Each row of the table is one of 14 crystals of four elements, and the columns give its density of states near the Fermi level and mean nearest-neighbour distance. The numbers were calculated in the unnamed code with PBEsol.

<table>
<tr><th>crystal</th><th>DOS within 0.2 eV of the Fermi level (states/eV per atom)</th><th>mean nearest-neighbour distance (Å)</th></tr>
<tr><td>Al2In3SbN4 (Cm)</td><td>0.15</td><td>2.07</td></tr>
<tr><td>Ba2NbBiO6 (P4/mmm)</td><td>0.13</td><td>2.24</td></tr>
<tr><td>Si4Ge3SnC2 (Cm)</td><td>0.07</td><td>2.08</td></tr>
<tr><td>Al3CoNiCu (Amm2)</td><td>0.48</td><td>2.40</td></tr>
<tr><td>Hf2TiTaSi4 (Pm)</td><td>0.42</td><td>2.52</td></tr>
<tr><td>AlGa3AsN3 (Cm)</td><td>0.06</td><td>2.01</td></tr>
<tr><td>Fe3CoAuPd (Amm2)</td><td>0.67</td><td>2.53</td></tr>
<tr><td>HfTi2NbN4 (C2/m)</td><td>0.38</td><td>2.12</td></tr>
<tr><td>Ti3Ta2WSi2 (Pm)</td><td>1.22</td><td>2.61</td></tr>
<tr><td>Al4NiIr2Ru (R-3m)</td><td>0.46</td><td>2.53</td></tr>
<tr><td>ZrHfTi2N4 (C2/m)</td><td>0.38</td><td>2.16</td></tr>
<tr><td>AlGa3As3N (P3m1)</td><td>0.08</td><td>2.26</td></tr>
<tr><td>GaInAu2O4 (C2/m)</td><td>0.14</td><td>2.04</td></tr>
<tr><td>TiTa2CN2 (Pm)</td><td>0.36</td><td>2.08</td></tr>
</table>

Of the crystals listed, Ti3Ta2WSi2 has the highest density of states near the Fermi level (1.22 states/eV per atom) and AlGa3AsN3 the lowest (0.06 states/eV per atom). Across the table, a higher density of states near the Fermi level tends to go with a larger mean nearest-neighbour distance. TiTa2CN2 and AlGa3As3N go against this tendency. TiTa2CN2 has the higher density of states near the Fermi level of the two (0.36 states/eV per atom against 0.08 states/eV per atom), yet its mean nearest-neighbour distance (2.08 Å) is smaller than that of AlGa3As3N (2.26 Å). The 3 crystals that contain tantalum have a mean density of states near the Fermi level of 0.67 states/eV per atom. The others have a mean of 0.27 states/eV per atom. Whether all of these crystals can be made is not something these calculations show. A few of them exist only on paper.